**Data brief: densities of states near the Fermi level of crystals of space group P-6m2**

For 14 crystals of space group P-6m2, the densities of states near the Fermi level were calculated with PBE using VASP 6.6.1. The results are tabulated below. All structures were taken from prior relaxations with PBEsol. The mean atomic masses were derived from the formulas alone.

| crystal | mean atomic mass (u) | DOS within 0.2 eV of the Fermi level (states/eV per atom) |
|---|---|---|
| Y2CrCoO6 | 38.47 | 0.621 |
| ZnCr4SiC2 | 40.68 | 0.688 |
| Ni4SiGe | 55.91 | 0.575 |
| Cr2WP3 | 63.46 | 0.550 |
| TaNbCo6 | 78.43 | 0.950 |
| FeSbTe2S2 | 82.82 | 0.637 |
| NiSbTe2S2 | 83.30 | 0.534 |
| Pd4SiGe | 87.73 | 0.480 |
| Ag6SeC | 92.28 | 0.278 |
| Ba2Cu2SbP | 92.41 | 0.212 |
| Ag3Pd | 107.51 | 0.355 |
| InAg4 | 109.26 | 0.248 |
| Pt4SiGe | 146.84 | 0.463 |
| GeSnPb2 | 151.44 | 0.488 |

Crystals with a higher mean atomic mass mostly had a lower density of states near the Fermi level. GeSnPb2 (mean atomic mass 151.44 u, density of states near the Fermi level 0.488 states/eV per atom) and Ag6SeC (mean atomic mass 92.28 u, density of states near the Fermi level 0.278 states/eV per atom) did not fit: the crystal with the higher mean atomic mass had the higher density of states near the Fermi level.